# Computed density and mean nearest-neighbour distance for a set of crystals of space group Fmmm that contain molybdenum

This memo collects calculated density and mean nearest-neighbour distance for 14 crystals of space group Fmmm that contain molybdenum. The calculations were run with PET-OMat-S in UPET 0.3.1. The mean atomic mass column follows from the chemical formula and does not depend on the calculations.

| crystal | density (g/cm³) | mean nearest-neighbour distance (Å) | mean atomic mass (u) |
|---|---|---|---|
| W2Mo3 | 13.651 | 2.7401 | 131.11 |
| W2Mo | 15.991 | 2.7484 | 154.54 |
| Ta2WMo2 | 14.601 | 2.7418 | 147.53 |
| ReMo2 | 13.463 | 2.7186 | 126.04 |
| TaMo2 | 12.487 | 2.7257 | 124.28 |
| NbMo2 | 9.525 | 2.7274 | 94.94 |
| W6Mo | 17.648 | 2.7527 | 171.28 |
| W5Mo2 | 16.407 | 2.7491 | 158.73 |
| FeMo2 | 9.541 | 2.6028 | 82.58 |
| TaMo4 | 11.556 | 2.7259 | 112.95 |
| Ag2Mo5 | 10.151 | 2.7012 | 99.36 |
| AgMo4 | 10.115 | 2.7072 | 98.33 |
| W4Mo3 | 15.159 | 2.7475 | 146.17 |
| ZrMoSi | 7.199 | 2.6261 | 71.75 |

At the upper end of the mean nearest-neighbour distance values is W6Mo, with 2.7527 Å. At the lower end is FeMo2, with 2.6028 Å. The mean nearest-neighbour distance and the mean atomic mass mostly move in the same direction. A crystal with a larger mean nearest-neighbour distance usually also has a higher mean atomic mass. Comparing NbMo2 with ReMo2 shows an exception. The mean nearest-neighbour distance of NbMo2 is larger (2.7274 Å against 2.7186 Å), while its mean atomic mass is lower (94.94 u against 126.04 u).